**Crystals of the NiAs type that contain sulfur: lattice parameter c and mean nearest-neighbour distance**

We calculated the lattice parameter c and mean nearest-neighbour distance of 14 crystals of the NiAs type that contain sulfur with r2SCAN, using the unnamed code. The results are summarized in the table.

| crystal | c (Å) | mean nearest-neighbour distance (Å) |
|---|---|---|
| BaS | 7.790 | 3.2202 |
| LaS | 7.359 | 2.9798 |
| ZrS | 7.070 | 2.6426 |
| HfS | 7.052 | 2.6096 |
| LuS | 6.779 | 2.7110 |
| TaS | 6.693 | 2.5135 |
| NbS | 6.626 | 2.5242 |
| TiS | 6.413 | 2.4762 |
| ScS | 6.362 | 2.6251 |
| VS | 6.062 | 2.3785 |
| ZnS | 5.880 | 2.5409 |
| CoS | 5.232 | 2.3104 |
| NiS | 5.214 | 2.3636 |
| FeS | 5.081 | 2.3057 |

The mean nearest-neighbour distance ranges from 2.3057 Å for FeS to 3.2202 Å for BaS. Crystals with a larger mean nearest-neighbour distance tend to have a larger lattice parameter c as well. One exception is ScS. Its mean nearest-neighbour distance of 2.6251 Å is larger than the 2.5135 Å of TaS, but its lattice parameter c, 6.362 Å, is smaller than that of TaS, 6.693 Å. ZnS and TiS also run against the tendency: ZnS has the larger mean nearest-neighbour distance (2.5409 Å against 2.4762 Å), yet its lattice parameter c is smaller (5.880 Å against 6.413 Å).